### Elastic constant C12, maximum zone-centre phonon frequency without LO shift and density in crystals of four elements, calculated values

Calculated data: elastic constant C12, maximum zone-centre phonon frequency without LO shift and density of 8 crystals of four elements. Method: PET-OMAD-S+D3(BJ). Program: UPET.

| crystal | C12 (GPa) | max. phonon at Γ, no LO shift (cm⁻¹) | density (g/cm³) |
|---|---|---|---|
| NaInCd2Se4 (I-42m) | 42.0 | 224.5 | 5.01 |
| BiSbTe2Se (R3m) | 25.3 | 170.3 | 7.64 |
| Sc2AlInN4 (P3m1) | 126.4 | 724.7 | 4.52 |
| GaBiSeO6 (P312) | 133.9 | 694.5 | 7.08 |
| Sc2Ga3InN6 (P-3m1) | 145.3 | 671.3 | 6.70 |
| Bi2TeSeS (R3m) | 30.0 | 225.8 | 7.99 |
| Mg2ZnCdS4 (P3m1) | 54.4 | 384.8 | 3.41 |
| Sc2Al3GaN6 (P3m1) | 125.0 | 769.2 | 4.87 |

Maximum zone-centre phonon frequency without LO shift and elastic constant C12 tend to rise together. Where the maximum zone-centre phonon frequency without LO shift is higher, the elastic constant C12 is mostly higher. Sc2Al3GaN6 goes against this: its maximum zone-centre phonon frequency without LO shift is higher than that of Sc2Ga3InN6 (769.2 cm⁻¹ against 671.3 cm⁻¹), yet its elastic constant C12 is lower (125.0 GPa against 145.3 GPa). The 3 crystals that contain scandium have a mean maximum zone-centre phonon frequency without LO shift of 721.7 cm⁻¹. The others have a mean maximum zone-centre phonon frequency without LO shift of 340.0 cm⁻¹. Maximum zone-centre phonon frequency without LO shift ranges from 170.3 cm⁻¹ for BiSbTe2Se to 769.2 cm⁻¹ for Sc2Al3GaN6.